Below are mean nearest-neighbour distance and density for 8 crystals of space group I-4m2. These are calculated values, obtained with PET-OMat-S in UPET. The mean atomic mass is not a calculated result. It follows from the formula.

| crystal | mean nearest-neighbour distance (Å) | mean atomic mass (u) | density (g/cm³) |
|---|---|---|---|
| Ti3NiPt2Ge3 | 2.53 | 90.04 | 8.780 |
| SrNiAgAs2 | 2.71 | 80.81 | 6.679 |
| Ga3Sb2P | 2.56 | 80.61 | 5.002 |
| Si4Ge5Pb | 2.47 | 68.27 | 4.745 |
| Zn5SeS4 | 2.38 | 53.41 | 4.253 |
| HfSi4Ge2C3 | 2.06 | 47.21 | 5.085 |
| FeS | 2.19 | 43.95 | 4.502 |
| NbSi4C5 | 1.92 | 26.53 | 3.915 |

- Ti3NiPt2Ge3 has the highest density in the table, at 8.780 g/cm³. NbSi4C5 has the lowest, at 3.915 g/cm³.
- Crystals with a higher mean atomic mass mostly have a higher density as well.
- Compare Si4Ge5Pb with HfSi4Ge2C3. The mean atomic mass is 68.27 u for Si4Ge5Pb and 47.21 u for HfSi4Ge2C3. The density is 4.745 g/cm³ for Si4Ge5Pb and 5.085 g/cm³ for HfSi4Ge2C3, so Si4Ge5Pb has the lower density despite its higher mean atomic mass.
- The volume per atom of Si4Ge5Pb is 23.9 Å³, against 15.4 Å³ for HfSi4Ge2C3. This explains why Si4Ge5Pb is less dense despite its heavier atoms. Density is mean atomic mass over volume per atom.

Some of these crystals exist only on paper. Calculations like these cannot show whether all of them can be made.